# Minimum direct gap and density for a set of crystals of three elements

The values in the table below are the minimum direct gap and density of 12 crystals of three elements, calculated with PBE using VASP.

```
crystal           minimum direct gap (eV)  density (g/cm³)
KNaTe (Pnma)                         1.95            3.017
TaIrO4 (P2_1/c)                      0.78           11.500
BaCaS2 (R-3m)                        2.52            3.556
MgCd2Te3 (I-4m2)                     1.09            4.906
HfTi3O8 (C222)                       2.26            5.055
Sc4GeO8 (C2/m)                       3.46            3.942
BaMgF4 (R-3m)                        5.55            4.256
Hf2As2S (P-3m1)                      0.78            7.393
Mg3SnO4 (Cmmm)                       1.27            4.574
Na5AuSb2 (R-3m)                      0.85            4.118
Al3BN4 (Pm)                          4.17            3.250
WSnO5 (Pc)                           1.25            6.409
```

No crystal in the table has a density above that of TaIrO4, which is 11.500 g/cm³, or below that of KNaTe, which is 3.017 g/cm³. The minimum direct gap and the density broadly run against each other here, so that a larger minimum direct gap usually comes with a lower density. An example that does not follow the pattern is BaMgF4, whose minimum direct gap of 5.55 eV exceeds the 1.95 eV of KNaTe, while the density of BaMgF4 (4.256 g/cm³) is higher than that of KNaTe (3.017 g/cm³).